The mean nearest-neighbour distance and density of 9 crystals of space group P4/mmm were computed with LDA in SIESTA 5.4.2. The table collects the results. The mean atomic mass needs no calculation. It follows from the formula.

```
crystal    mean nearest-neighbour distance (Å)  density (g/cm³)  mean atomic mass (u)
GaAlN2                                    2.06              5.9                  31.2
Li5AlTeN2                                 2.07              2.7                  24.1
Sr2TiSnO6                                 2.11              5.9                  43.8
Mn2ZnAu                                   2.60             11.3                  93.1
RhRu                                      2.65             12.7                 102.0
WMo5                                      2.70             12.1                 110.6
Sn2TeSe                                   3.06              6.4                 111.0
Pb2TeS                                    3.08              8.1                 143.5
InAuSn2                                   3.14             10.0                 137.3
```

The mean nearest-neighbour distance ranges from 2.06 Å for GaAlN2 to 3.14 Å for InAuSn2. The mean nearest-neighbour distance tends to be larger in crystals whose mean atomic mass is higher. An exception is GaAlN2. Its mean atomic mass is higher than that of Li5AlTeN2 (31.2 u against 24.1 u), but its mean nearest-neighbour distance is smaller: 2.06 Å against 2.07 Å.